### Computed volume per atom and density for crystals that contain zirconium

The table that follows gathers 10 crystals that contain zirconium together with their volume per atom and density. The values are not measured but calculated, with PW91 as implemented in SIESTA. Note that only the mean atomic mass is not calculated here: it is determined by the formula.

| crystal | volume per atom (Å³) | mean atomic mass (u) | density (g/cm³) |
|---|---|---|---|
| ZrTa5C6 (C2/m) | 11.5 | 89 | 12.9 |
| ZrWN2 (R-3m) | 11.2 | 76 | 11.2 |
| ZrHf2CN2 (Imm2) | 12.2 | 81 | 11.1 |
| ZrTaC2 (Imma) | 12.1 | 74 | 10.2 |
| ZrSnPb2O6 (R3m) | 14.8 | 72 | 8.1 |
| Zr2SiGe (Pmmm) | 19.0 | 71 | 6.2 |
| Ba3ZrTi2O9 (Cmm2) | 14.0 | 50 | 5.9 |
| ZrTiSiGe (Pm) | 17.1 | 60 | 5.8 |
| ZrCoSi2Ge2 (R3m) | 16.9 | 59 | 5.8 |
| ZrAl3 (Cu3Au type) | 17.4 | 43 | 4.1 |

No crystal in the table exceeds ZrTa5C6 in density (12.9 g/cm³), and none falls below ZrAl3 (4.1 g/cm³). I find that mean atomic mass and density tend to rise together: where the mean atomic mass is higher, the density is usually higher as well. I note an exception in ZrTiSiGe and Ba3ZrTi2O9. Although ZrTiSiGe has a higher mean atomic mass (60 u) than Ba3ZrTi2O9 (50 u), its density of 5.8 g/cm³ is lower than the 5.9 g/cm³ found for Ba3ZrTi2O9. I have separated the 3 crystals that contain carbon from the rest. Their mean density is 11.4 g/cm³, against 6.7 g/cm³ for the others. Whether all of these crystals can be synthesised is not something these calculations reveal, and some of them exist only on paper.